The table below lists the density of states near the Fermi level, work function and surface energy of 8 films that contain titanium. All values were calculated with PBE in VASP 6.6.1.

| crystal | crystal structure | film | DOS within 0.2 eV of the Fermi level (states/eV per atom) | work function (eV) | surface energy (J/m²) |
|---|---|---|---|---|---|
| TiAl(10-10) | P-3m1 | 10.2 Å | 1.010 | 4.030 | 1.49 |
| HfTi3(110) | P4/mmm | 10.6 Å | 1.944 | 3.991 | 1.53 |
| TiVC2(11-20) | R-3m | 4.5 Å | 0.572 | 4.187 | 3.39 |
| TiTaRu2(110) | P4/mmm | 6.6 Å | 0.784 | 4.569 | 2.29 |
| Ti2Al3Cu(010) | Cm | 5.8 Å | 1.024 | 4.013 | 1.75 |
| Ti5Te4(001) | I4/m | 5.6 Å | 1.006 | 3.869 | 0.97 |
| TiCu(100) | Pnma | 7.8 Å | 1.488 | 3.561 | 1.74 |
| TiSi2(010) | Fddd | 6.2 Å | 0.610 | 4.672 | 1.84 |

When the crystals were compared, those with a higher density of states near the Fermi level mostly had a smaller work function. The trend was broken by Ti2Al3Cu(010) and Ti5Te4(001): although the density of states near the Fermi level of Ti2Al3Cu(010) (1.024 states/eV per atom) was higher than that of Ti5Te4(001) (1.006 states/eV per atom), its work function (4.013 eV) was larger than that of Ti5Te4(001) (3.869 eV). TiSi2(010) came out with the largest work function, 4.672 eV, and TiCu(100) with the smallest work function, 3.561 eV.